Collected here are the volume per atom, density, band gap and formation energy of 12 crystals that contain oxygen, as obtained from LDA calculations in VASP 6.6.1.

```
crystal,volume per atom (Å³),density (g/cm³),band gap (eV),formation energy (eV/atom)
Cr2Au6BrClO8 (P4mm),16.990,8.30,0.00,-0.688
Ni2PdPtO4 (C2/m),10.171,9.86,0.00,-0.978
Ba2Sr4SnPbO2 (P-4m2),27.631,5.91,0.00,-1.639
NbSeO (P6_3mc),16.253,6.40,0.00,-1.690
CsLuNiO3 (Imm2),13.822,8.30,0.00,-1.958
LaFeAsO (P4/nmm),16.302,7.27,0.00,-2.045
TaBiO4 (Cmcm),13.745,9.14,2.13,-2.575
SrTiSeO2 (Pmm2),16.747,4.89,1.04,-2.615
MgTiO3 (Pnma),9.548,4.18,2.39,-3.300
ZrNbO4 (P-4m2),10.411,6.60,0.00,-3.330
MgTi2O5 (Cmcm),11.010,3.77,2.76,-3.407
La3LuO6 (Cm),14.730,7.75,3.77,-3.794
```

Cr2Au6BrClO8 has the highest formation energy in the table, -0.688 eV/atom, and La3LuO6 the lowest formation energy, -3.794 eV/atom. On the whole, a larger band gap goes with a lower formation energy in this table. Against this trend, TaBiO4 has a larger band gap than ZrNbO4 (2.13 eV and 0.00 eV), but a formation energy that is higher, -2.575 eV/atom as opposed to -3.330 eV/atom. The 3 crystals that contain titanium have a mean formation energy of -3.107 eV/atom, the others one of -2.077 eV/atom.